The table lists density and volume per atom for 9 crystals that contain zirconium. All values were calculated with PBEsol in VASP 6.6.1.

| crystal | density (g/cm³) | volume per atom (Å³) |
|---|---|---|
| ZrHfSO (P-6m2) | 9.2 | 14.30 |
| ZrHf2Ti3N6 (Cm) | 8.9 | 10.53 |
| Zr3Ga2Cu4 (P-62m) | 7.9 | 15.66 |
| ZrTe (rock salt) | 7.5 | 24.36 |
| ZrTiAg (P4/nmm) | 7.4 | 18.46 |
| Ba3ZrNb2O9 (P4/mmm) | 6.6 | 13.97 |
| ZrTiSe4 (P-4m2) | 5.7 | 21.98 |
| ZrTi2NbO8 (P-4m2) | 5.5 | 10.22 |
| ZrTi3Si3Ge (Pm) | 5.2 | 15.53 |

Here the density says little about the volume per atom. No clear trend is seen. Mean atomic mass (u) divided by volume per atom (Å³) gives the density. A factor of 1.6605 turns this into g/cm³. ZrTe has the largest volume per atom in the table, 24.36 Å³. The smallest volume per atom belongs to ZrTi2NbO8, with 10.22 Å³. ZrTe and ZrTiAg have nearly the same density, 7.5 g/cm³ and 7.4 g/cm³. Their volume per atom differs clearly: 24.36 Å³ against 18.46 Å³.